### Crystals that contain phosphorus: density and mean nearest-neighbour distance

With PET-OMAD-S in UPET 0.3.1, the density and mean nearest-neighbour distance were calculated for 12 crystals that contain phosphorus. The table collects the results. The mean atomic mass is not a result of the calculations. It follows directly from the chemical formula.

| crystal | density (g/cm³) | mean nearest-neighbour distance (Å) | mean atomic mass (u) |
|---|---|---|---|
| Li3PO4 (Pnma) | 2.44 | 1.6923 | 14.47 |
| CaTi4P6O24 (R-3) | 2.93 | 1.6051 | 22.90 |
| Al5As4P (R3m) | 3.45 | 2.4289 | 46.56 |
| MgGeAsP (R3m) | 3.57 | 2.4176 | 50.71 |
| NbPO5 (P4/nmm) | 3.99 | 1.6062 | 29.12 |
| AlIn2P3 (Cm) | 4.10 | 2.4399 | 58.26 |
| Ga3AsP2 (Cmc2_1) | 4.58 | 2.3681 | 57.67 |
| Sb2AsPO10 (C2) | 4.60 | 1.7207 | 36.39 |
| Ba3P2O8 (R-3m) | 5.29 | 1.8116 | 46.30 |
| Ga2In2Sb3P (Cmm2) | 5.47 | 2.5558 | 95.67 |
| ScRuP (P-62m) | 6.74 | 2.5060 | 59.00 |
| YInPt2P (P4/nmm) | 10.84 | 2.6334 | 124.97 |

Crystals with a higher mean atomic mass mostly have a larger mean nearest-neighbour distance as well, though the rule does not hold for every pair. One exception is Ga3AsP2: its mean atomic mass is higher than that of Al5As4P (57.67 u against 46.56 u), yet its mean nearest-neighbour distance is smaller, at 2.3681 Å against 2.4289 Å. The largest mean nearest-neighbour distance in the table belongs to YInPt2P, at 2.6334 Å, and the smallest to CaTi4P6O24, at 1.6051 Å.